Listed below are the minimum direct gap, mean nearest-neighbour distance and density of 8 crystals of three elements, as calculated with PBE in the unnamed code.

```
crystal,structure,minimum direct gap (eV),mean nearest-neighbour distance (Å),density (g/cm³)
AlGa5N6,P3m1,1.964,1.950,5.496
Zr3GeO8,P2/m,2.265,2.022,5.352
B2SbAs,P-4m2,0.915,2.158,5.641
SrPb2F6,I4/mmm,4.473,2.356,6.103
ZrTiS4,Pmmn,0.730,2.423,2.861
Na3PSe4,I-43m,1.146,2.534,3.429
MgPbS2,I4/mcm,0.167,2.664,5.513
HgPbS2,I4/mcm,0.262,2.769,8.320
```

Of all entries, HgPbS2 has the largest mean nearest-neighbour distance (2.769 Å) and AlGa5N6 the smallest (1.950 Å). Crystals with a larger mean nearest-neighbour distance mostly have a smaller minimum direct gap, though not every pair follows this. Against this tendency, SrPb2F6 has a larger mean nearest-neighbour distance than AlGa5N6 (2.356 Å against 1.950 Å) but a larger minimum direct gap (4.473 eV against 1.964 eV).